The table lists the mean nearest-neighbour distance and surface energy of 10 films with (010) faces, calculated with PET-OMAD-S in UPET 0.3.1.

```
crystal         crystal structure    film  mean nearest-neighbour distance (Å)  surface energy (J/m²)
Lu2AlGaB8(010)               Amm2  13.8 Å                               1.9518                  2.457
YScIn2N4(010)                C2/m   6.7 Å                               2.1530                  1.940
ZrHfN2(010)                  C2/m   8.1 Å                               2.1613                  2.806
Zn2Cd3S5(010)                  Cm   4.0 Å                               2.3264                  0.362
AlGa3AsP3(010)                 Cm   5.9 Å                               2.3488                  0.876
CaZn3Se4(010)                Amm2  15.2 Å                               2.4132                  0.921
Nb4As3P(010)                   Cm   3.4 Å                               2.4841                  2.034
Cu3AgPt2(010)                Amm2   5.5 Å                               2.5657                  1.794
TiTaW2(010)                  Cmm2   4.6 Å                               2.6272                  2.719
BiSbTe2S(010)                  Cm   6.3 Å                               2.7304                  0.413
```

The surface energy does not follow the mean nearest-neighbour distance in any clear way here. The surface energy of ZrHfN2(010), 2.806 J/m², is the highest in the table, and that of Zn2Cd3S5(010), 0.362 J/m², is the lowest.